### Crystals that contain silver: elastic constant C33 and Young's modulus

I used VASP with PBEsol to calculate the elastic constant C33 and Young's modulus of 11 crystals that contain silver, and the table lists the results.

| crystal | structure | C33 (GPa) | Young's modulus (GPa) |
|---|---|---|---|
| AlAgO2 | R-3m | 499 | 173.79 |
| Co2AgW | P4/mmm | 279 | 159.21 |
| TiAlCoAg | P4mm | 182 | 147.85 |
| ScInAg2O4 | P-3m1 | 338 | 97.98 |
| In3NiAg | P3m1 | 187 | 91.98 |
| CuAgSn2 | P-3m1 | 135 | 79.63 |
| Al3CuAg | P3m1 | 178 | 76.89 |
| CuAgSn | I4/mmm | 164 | 54.75 |
| Na2AgN | P4/mmm | 190 | 44.79 |
| Li3AgH4F8 | R-3m | 134 | 40.13 |
| TlAgS2 | I-42d | 68 | 40.02 |

As a tendency, the Young's modulus and the elastic constant C33 rise together: the crystals whose Young's modulus is higher are mostly those whose elastic constant C33 is higher. Compared with Na2AgN, CuAgSn2 has a higher Young's modulus, 79.63 GPa against 44.79 GPa. Its elastic constant C33, however, is lower: 135 GPa for CuAgSn2 and 190 GPa for Na2AgN. The 3 crystals that contain aluminium have a mean Young's modulus of 132.84 GPa, and the others one of 76.06 GPa.